Here 11 carbon-doped crystals appear with their change in volume per atom, distance to the site's neighbours and maximum gap near the Fermi level, each computed with PBEsol using VASP 6.6.1.

\begin{tabular}{lrrrrr}
\hline
crystal & crystal structure & defect & change in volume (\%) & mean distance to neighbours (Å) & max. gap near the Fermi level (eV) \\
\hline
Ga2AsP & R3m & C-doped, cell of 28 atoms & -4.5 & 2.0082 & 1.16 \\
GaAlP2 & R3m & C-doped, +4.5\% biaxial strain in the (0001) plane, cell of 28 atoms & -2.1 & 2.0618 & 0.46 \\
Y2GaN3 & P3m1 & C-doped, cell of 24 atoms & 0.8 & 2.3042 & 0.52 \\
Sr2IN & R-3m & C-doped, cell of 28 atoms & 1.4 & 2.7264 & 0.93 \\
GaAlN2 & P3m1 & C-doped, cell of 32 atoms & 0.8 & 1.9531 & 2.23 \\
Al4GaInN6 & P3m1 & C-doped, cell of 36 atoms & 0.9 & 1.9650 & 1.40 \\
AlGa2N3 & P3m1 & C-doped, cell of 48 atoms & 0.5 & 1.9556 & 1.95 \\
ScInN2 & R-3m & C-doped, cell of 28 atoms & 0.8 & 2.2866 & 1.70 \\
BN & Cmc2\_1 & C-doped, +1\% biaxial strain in the (11-20) plane, cell of 32 atoms & 0.2 & 1.5845 & 4.44 \\
Al4AsP3 & I-42m & C-doped, −0.5\% biaxial strain in the (001) plane, cell of 32 atoms & -2.6 & 2.0063 & 1.16 \\
Si & C2/m & C-doped, cell of 32 atoms & -4.0 & 1.9725 & 0.23 \\
\hline
\end{tabular}

The distance to the site's neighbours peaks at 2.7264 Å for C-doped Sr2IN and bottoms out at 1.5845 Å for C-doped BN. The maximum gap near the Fermi level and the distance to the site's neighbours largely move in opposite directions. C-doped ScInN2 breaks the pattern relative to C-doped Si. Its maximum gap near the Fermi level is larger (1.70 eV against 0.23 eV), and still its distance to the site's neighbours is larger (2.2866 Å against 1.9725 Å).